### Computed volume per atom and density across crystals that contain tin

For 17 crystals that contain tin, we calculated the volume per atom and density using PBE+D3(BJ) as implemented in VASP, and the results are collected here. The mean atomic mass comes from the formula alone and needs no calculation.

```json
[
  {"crystal": "CdSnTe2", "structure": "R3m", "volume per atom (Å³)": 34.9, "density (g/cm³)": 5.8, "mean atomic mass (u)": 122},
  {"crystal": "ZrSnTe4", "structure": "P3m1", "volume per atom (Å³)": 30.3, "density (g/cm³)": 6.6, "mean atomic mass (u)": 120},
  {"crystal": "ZrSn3Te2Se6", "structure": "Pm", "volume per atom (Å³)": 26.9, "density (g/cm³)": 6.1, "mean atomic mass (u)": 98},
  {"crystal": "In4Cu3Sn", "structure": "P4mm", "volume per atom (Å³)": 19.4, "density (g/cm³)": 8.2, "mean atomic mass (u)": 96},
  {"crystal": "Nb2WSnSe8", "structure": "Imm2", "volume per atom (Å³)": 22.1, "density (g/cm³)": 7.0, "mean atomic mass (u)": 93},
  {"crystal": "ZrSn3Se8", "structure": "P-3m1", "volume per atom (Å³)": 25.3, "density (g/cm³)": 5.9, "mean atomic mass (u)": 90},
  {"crystal": "ReSnSe2S2", "structure": "P3m1", "volume per atom (Å³)": 20.9, "density (g/cm³)": 7.0, "mean atomic mass (u)": 88},
  {"crystal": "ZrSnSe4", "structure": "P-3m1", "volume per atom (Å³)": 25.0, "density (g/cm³)": 5.8, "mean atomic mass (u)": 88},
  {"crystal": "HfSnTeS3", "structure": "Pm", "volume per atom (Å³)": 25.0, "density (g/cm³)": 5.8, "mean atomic mass (u)": 87},
  {"crystal": "SnSeS", "structure": "P-6m2", "volume per atom (Å³)": 22.9, "density (g/cm³)": 5.6, "mean atomic mass (u)": 77},
  {"crystal": "MoSnSe2S2", "structure": "P-6m2", "volume per atom (Å³)": 20.7, "density (g/cm³)": 5.8, "mean atomic mass (u)": 73},
  {"crystal": "NbWSn2S8", "structure": "P3m1", "volume per atom (Å³)": 19.9, "density (g/cm³)": 5.4, "mean atomic mass (u)": 64},
  {"crystal": "Sn5O6", "structure": "P2_1/c", "volume per atom (Å³)": 17.5, "density (g/cm³)": 6.0, "mean atomic mass (u)": 63},
  {"crystal": "ZnCdSn2O4", "structure": "P4/mmm", "volume per atom (Å³)": 14.1, "density (g/cm³)": 7.0, "mean atomic mass (u)": 60},
  {"crystal": "ZnCu2SnO4", "structure": "P4mm", "volume per atom (Å³)": 13.6, "density (g/cm³)": 5.7, "mean atomic mass (u)": 47},
  {"crystal": "Ga2CdSnO6", "structure": "P-3m1", "volume per atom (Å³)": 12.4, "density (g/cm³)": 6.2, "mean atomic mass (u)": 47},
  {"crystal": "MgSnN2", "structure": "P3m1", "volume per atom (Å³)": 14.1, "density (g/cm³)": 5.0, "mean atomic mass (u)": 43}
]
```

Crystals with a larger volume per atom tend to have a higher mean atomic mass as well. HfSnTeS3 and In4Cu3Sn go against this trend: HfSnTeS3 has the larger volume per atom of the two (25.0 Å³ against 19.4 Å³), yet its mean atomic mass is lower (87 u against 96 u). ZrSnSe4 and Nb2WSnSe8 do not follow the tendency either, since ZrSnSe4 has the larger volume per atom (25.0 Å³ vs. 22.1 Å³) while its mean atomic mass is lower than that of Nb2WSnSe8 (88 u vs. 93 u). Some of the crystals considered here exist only on paper, and calculations like these cannot show whether all of them can be made.